## Crystals of space group I4mm that contain ruthenium: densities of states near the Fermi level

For 9 crystals of space group I4mm that contain ruthenium, the densities of states near the Fermi level were calculated with PBE using VASP, and the results are collected in the table below. The mean atomic mass requires no calculation. It is obtained from the formula of each crystal.

```
crystal     mean atomic mass (u)  DOS within 0.2 eV of the Fermi level (states/eV per atom)
VCoRuSi6                   42.16                                                        0.4
Al2NiCuRu                  55.45                                                        0.5
Nb3RuCN2                   59.97                                                        0.6
Al3RuW                     73.17                                                        0.8
NiCuRu                     74.44                                                        1.3
Al2NiIrRu                  81.19                                                        1.0
Al2NiPtRu                  81.76                                                        1.2
Ti2Cu3RuW2                 94.39                                                        0.8
AlCuPtRu2                  97.55                                                        1.1
```

Crystals with a higher mean atomic mass tend to have a higher density of states near the Fermi level as well, although the relation is not strict. Ti2Cu3RuW2 departs from this tendency: its mean atomic mass is higher than that of NiCuRu (94.39 u against 74.44 u), yet its density of states near the Fermi level is lower (0.8 states/eV per atom against 1.3 states/eV per atom).